## Mean nearest-neighbour distance and layer spacing for sheets that contain tin: calculated values

The table below gives the mean nearest-neighbour distance and layer spacing of 9 sheets that contain tin, as calculated with SevenNet-0+D3(BJ) in SevenNet.

| crystal | form | mean nearest-neighbour distance (Å) | layer spacing (Å) |
|---|---|---|---|
| Sn3PbO4 | 2 layers | 2.23 | 4.8408 |
| ZnSnSe2 | 3 layers | 2.56 | 7.6300 |
| PtSnS4 | 2 layers | 2.43 | 5.0970 |
| SnSe2 | 2 layers | 2.73 | 5.8478 |
| GeSn3Se7S | 2 layers | 2.63 | 5.9506 |
| HgSnSe2 | 3 layers | 2.70 | 7.9555 |
| BaSnF4 | 2 layers | 2.35 | 10.8570 |
| SnS2 | turned 180°, S over S | 2.58 | 6.7385 |
| SnSeS | 3 layers | 2.64 | 5.6807 |

No clear relation between the layer spacing and the mean nearest-neighbour distance can be seen in this table. Of all crystals listed, SnSe2 has the largest mean nearest-neighbour distance, at 2.73 Å, and Sn3PbO4 the smallest, at 2.23 Å.